This table holds calculated outward shift of the neighbours and maximum shift of a host atom of 9 point defects in crystals that contain cobalt. Method: PET-OMAD-S, program: UPET 0.3.1.

```
crystal,crystal structure,defect,mean outward shift of neighbours (Å),max. shift of a host atom (Å)
TiCoSi,P-62m,"Si vacancy (next to 6 Co and 3 Ti), cell of 26 atoms",-0.15,0.543
AlCoMo2,F-43m,"Mo vacancy (next to 4 Co and 4 Mo), cell of 31 atoms",-0.05,0.210
TiCo2NiSi5,Imm2,"Ti vacancy, cell of 35 atoms",-0.04,0.154
Zr2TaCo2Si3,Cmc2_1,"Si vacancy (site 3 of 3), cell of 47 atoms",-0.02,0.176
TiCoNiSi6,P3m1,"Si vacancy (next to 3 Co, 1 Ni and 6 Si), cell of 35 atoms",-0.01,0.073
TiAlCoRh,P4mm,"Al vacancy, cell of 31 atoms",-0.01,0.179
CoPtO2,R-3m,"Co vacancy, cell of 27 atoms",0.08,0.083
CoNiSi4,R-3m,"Si-on-Ni antisite, cell of 24 atoms",0.09,0.097
Co2NiSi6,P-3m1,"Si-on-Co antisite, cell of 36 atoms",0.13,0.152
```

A smaller maximum shift of a host atom is mostly found in crystals whose outward shift of the neighbours is larger. The trend fails for the Si-on-Co antisite in Co2NiSi6 against the Si vacancy in TiCoNiSi6. Outward shift of the neighbours: 0.13 Å and -0.01 Å. Maximum shift of a host atom: 0.152 Å and 0.073 Å. So the Si-on-Co antisite in Co2NiSi6 has the larger outward shift of the neighbours, yet its maximum shift of a host atom is larger. The Al vacancy in TiAlCoRh and the Ti vacancy in TiCo2NiSi5 likewise go against the tendency. The outward shift of the neighbours of the Al vacancy in TiAlCoRh is larger (-0.01 Å against -0.04 Å), and still its maximum shift of a host atom is larger (0.179 Å against 0.154 Å). Among the 4 crystals that contain titanium, the mean outward shift of the neighbours is -0.05 Å. Among the others it is 0.05 Å. The Si-on-Co antisite in Co2NiSi6 has the largest outward shift of the neighbours in the table, 0.13 Å, and the Si vacancy in TiCoSi the smallest, -0.15 Å.